Table of formation energy, volume per atom, effective electron mass and density for crystals of space group C2/c

PBE calculations in CP2K supply the formation energy, volume per atom, effective electron mass and density for the 11 crystals of space group C2/c of this table.

```json
[
  {"crystal": "BaCuAgO2", "formation energy (eV/atom)": -1.236, "volume per atom (Å³)": 18.6, "electron mass (mₑ)": 1.1, "density (g/cm³)": 6.10},
  {"crystal": "AlTlH4", "formation energy (eV/atom)": 0.108, "volume per atom (Å³)": 12.0, "electron mass (mₑ)": 0.5, "density (g/cm³)": 5.44},
  {"crystal": "Zr3HfO8", "formation energy (eV/atom)": -3.452, "volume per atom (Å³)": 11.4, "electron mass (mₑ)": 0.9, "density (g/cm³)": 7.04},
  {"crystal": "Li2ZrO3", "formation energy (eV/atom)": -2.751, "volume per atom (Å³)": 10.4, "electron mass (mₑ)": 0.7, "density (g/cm³)": 4.06},
  {"crystal": "AlCuSi2O6", "formation energy (eV/atom)": -2.348, "volume per atom (Å³)": 14.1, "electron mass (mₑ)": 0.6, "density (g/cm³)": 2.86},
  {"crystal": "GaCuSi2O6", "formation energy (eV/atom)": -2.038, "volume per atom (Å³)": 14.1, "electron mass (mₑ)": 0.6, "density (g/cm³)": 3.37},
  {"crystal": "ScCuSi2O6", "formation energy (eV/atom)": -2.469, "volume per atom (Å³)": 14.4, "electron mass (mₑ)": 0.8, "density (g/cm³)": 3.01},
  {"crystal": "AgSbS2", "formation energy (eV/atom)": -0.188, "volume per atom (Å³)": 24.5, "electron mass (mₑ)": 0.6, "density (g/cm³)": 4.97},
  {"crystal": "InCuSi2O6", "formation energy (eV/atom)": -1.926, "volume per atom (Å³)": 14.9, "electron mass (mₑ)": 0.8, "density (g/cm³)": 3.69},
  {"crystal": "MgSiO3", "formation energy (eV/atom)": -2.691, "volume per atom (Å³)": 11.3, "electron mass (mₑ)": 0.4, "density (g/cm³)": 2.96},
  {"crystal": "AgBiO2", "formation energy (eV/atom)": -0.659, "volume per atom (Å³)": 16.6, "electron mass (mₑ)": 0.5, "density (g/cm³)": 8.71}
]
```

The highest formation energy is found for AlTlH4 and the lowest for Zr3HfO8, with 0.108 eV/atom and -3.452 eV/atom. As a rule, the formation energy is higher where the volume per atom is larger, with some exceptions.

One exception is InCuSi2O6. It has a larger volume per atom than AlTlH4, 14.9 Å³ against 12.0 Å³, but a lower formation energy, -1.926 eV/atom against 0.108 eV/atom. A mean formation energy of -0.694 eV/atom holds for the 3 crystals that contain silver, and one of -2.196 eV/atom for the others. In the series AlCuSi2O6 -2.348 eV/atom, GaCuSi2O6 -2.038 eV/atom, InCuSi2O6 -1.926 eV/atom, one element moves down its group and the formation energy rises at each step.